For 10 crystals that contain niobium, densities of states near the Fermi level were computed. The method was LDA+SOC, and the program was GPAW 26.7.0. The table shows the results. The crystal structures were relaxed beforehand with r2SCAN, a different method. Unlike the other values, the mean atomic mass is fixed by the formula.

| crystal | structure | mean atomic mass (u) | DOS within 0.2 eV of the Fermi level (states/eV per atom) |
|---|---|---|---|
| Ta3Nb | Cmmm | 158.9 | 1.52 |
| Nb4Cu3 | P6/mmm | 80.3 | 0.93 |
| NbMo2N3 | P-6 | 54.5 | 0.80 |
| NbW | Cmmm | 138.4 | 0.61 |
| Nb2C | CdI2 type | 65.9 | 0.49 |
| Nb2C | Pnnm | 65.9 | 0.47 |
| NbW4Mo2 | Cm | 145.7 | 0.45 |
| NbW3 | Cmmm | 161.1 | 0.41 |
| NbC | rock salt | 52.5 | 0.37 |
| Nb2AsC | P6_3/mmc | 68.2 | 0.36 |

The density of states near the Fermi level is highest for Ta3Nb (1.52 states/eV per atom) and lowest for Nb2AsC (0.36 states/eV per atom). The density of states near the Fermi level varies without clear relation to the mean atomic mass.

The mean atomic mass is almost equal for Ta3Nb (158.9 u) and NbW3 (161.1 u). The density of states near the Fermi level is not: 1.52 states/eV per atom for Ta3Nb, 0.41 states/eV per atom for NbW3. For the 4 crystals that contain carbon, the density of states near the Fermi level averages 0.42 states/eV per atom. For the remaining crystals it averages 0.79 states/eV per atom.